A table of copper-doped crystals with their change in volume per atom and distance to the site's neighbours

The following table collects the change in volume per atom and distance to the site's neighbours for 19 copper-doped crystals. Every entry comes from a calculation with MACE-MPA-0 in MACE 0.3.16.

```json
[
  {"crystal": "CoPdO2", "crystal structure": "R-3m", "defect": "Cu-doped, cell of 28 atoms", "change in volume (%)": 0.812, "mean distance to neighbours (Å)": 2.0158},
  {"crystal": "CaMgF4", "crystal structure": "I4_1md", "defect": "Cu-doped, cell of 24 atoms", "change in volume (%)": -3.662, "mean distance to neighbours (Å)": 2.1170},
  {"crystal": "Mg2InSbN4", "crystal structure": "Pmn2_1", "defect": "Cu-doped, cell of 32 atoms", "change in volume (%)": -0.093, "mean distance to neighbours (Å)": 2.1401},
  {"crystal": "HfAl2CdO6", "crystal structure": "P-3m1", "defect": "Cu-doped, cell of 40 atoms", "change in volume (%)": -2.117, "mean distance to neighbours (Å)": 2.1583},
  {"crystal": "Zn3SO6", "crystal structure": "R3", "defect": "Cu-doped, cell of 40 atoms", "change in volume (%)": 0.488, "mean distance to neighbours (Å)": 2.1803},
  {"crystal": "FeNiB2", "crystal structure": "Amm2", "defect": "Cu-doped, cell of 24 atoms", "change in volume (%)": 0.578, "mean distance to neighbours (Å)": 2.1852},
  {"crystal": "MgZn5S6", "crystal structure": "Cm", "defect": "Cu-doped, cell of 36 atoms", "change in volume (%)": 0.042, "mean distance to neighbours (Å)": 2.3264},
  {"crystal": "Co2Mo", "crystal structure": "cubic Laves", "defect": "Cu-doped, cell of 24 atoms", "change in volume (%)": 0.669, "mean distance to neighbours (Å)": 2.3588},
  {"crystal": "Ti2NbAlCo8", "crystal structure": "Pmm2", "defect": "Cu-doped, cell of 24 atoms", "change in volume (%)": 0.411, "mean distance to neighbours (Å)": 2.3809},
  {"crystal": "CoSi2", "crystal structure": "fluorite", "defect": "Cu-doped, cell of 24 atoms", "change in volume (%)": 1.422, "mean distance to neighbours (Å)": 2.4231},
  {"crystal": "Li2CoCl4", "crystal structure": "Cmmm", "defect": "Cu-doped, cell of 28 atoms", "change in volume (%)": -0.408, "mean distance to neighbours (Å)": 2.4878},
  {"crystal": "MnFe2NiB2", "crystal structure": "Fmm2", "defect": "Cu-doped, cell of 36 atoms", "change in volume (%)": 0.639, "mean distance to neighbours (Å)": 2.5152},
  {"crystal": "AlCo2Si2", "crystal structure": "P-3m1", "defect": "Cu-doped, cell of 30 atoms", "change in volume (%)": 0.711, "mean distance to neighbours (Å)": 2.5343},
  {"crystal": "GaNi", "crystal structure": "CsCl type", "defect": "Cu-doped, cell of 32 atoms", "change in volume (%)": 0.567, "mean distance to neighbours (Å)": 2.5638},
  {"crystal": "NiPdPt2Si4", "crystal structure": "Pm", "defect": "Cu-doped, cell of 32 atoms", "change in volume (%)": 0.507, "mean distance to neighbours (Å)": 2.6055},
  {"crystal": "PtRu2", "crystal structure": "R32", "defect": "Cu-doped, cell of 24 atoms", "change in volume (%)": -0.188, "mean distance to neighbours (Å)": 2.7250},
  {"crystal": "Pd2Ir", "crystal structure": "CdI2 type", "defect": "Cu-doped, cell of 27 atoms", "change in volume (%)": -0.195, "mean distance to neighbours (Å)": 2.7489},
  {"crystal": "SrIr2", "crystal structure": "cubic Laves", "defect": "Cu-doped, cell of 24 atoms", "change in volume (%)": -0.038, "mean distance to neighbours (Å)": 2.7689},
  {"crystal": "SnTe", "crystal structure": "rock salt", "defect": "Cu-doped, cell of 32 atoms", "change in volume (%)": 1.502, "mean distance to neighbours (Å)": 3.1113}
]
```

The change in volume per atom ranges from −3.662 % for Cu-doped CaMgF4 up to 1.502 % for Cu-doped SnTe. The change in volume per atom and the distance to the site's neighbours do not seem to follow each other here in any clear way. Splitting the table helps here. The 3 crystals that contain magnesium average −1.238 % in change in volume per atom, while the rest average 0.335 %.